**Density, volume per atom and band gap across crystals of space group P6_3/mmc that contain manganese**

In this section we look at 8 crystals of space group P6_3/mmc that contain manganese, whose density, volume per atom and band gap were calculated with r2SCAN in VASP and are given in the table below. The column for the mean atomic mass requires no calculation, as it is given by the formula of each crystal.

| crystal | density (g/cm³) | volume per atom (Å³) | mean atomic mass (u) | band gap (eV) |
|---|---|---|---|---|
| CaMnO3 | 4.295 | 11.06 | 28.60 | 1.3 |
| TiMn2 | 7.087 | 12.32 | 52.58 | 0.0 |
| SrMnO3 | 5.085 | 12.45 | 38.11 | 1.1 |
| MnCoGe | 8.108 | 12.73 | 62.17 | 0.0 |
| MnPbO3 | 8.066 | 12.77 | 62.03 | 1.0 |
| Nb2MnCo3 | 8.716 | 13.26 | 69.59 | 0.0 |
| BaMnO3 | 5.810 | 13.73 | 48.05 | 1.2 |
| CsMnI3 | 4.572 | 41.30 | 113.71 | 2.8 |

The table suggests that the density generally runs against the band gap: crystals whose band gap is larger mostly have a density that is lower. MnPbO3 is one case that doesn't fit. Its band gap of 1.0 eV is larger than the 0.0 eV of TiMn2. Its density of 8.066 g/cm³ is higher than the 7.087 g/cm³ of TiMn2. In the series CaMnO3 1.3 eV, SrMnO3 1.1 eV, BaMnO3 1.2 eV, only one element changes, moving down a group of the periodic table, yet the band gap neither rises nor falls all the way.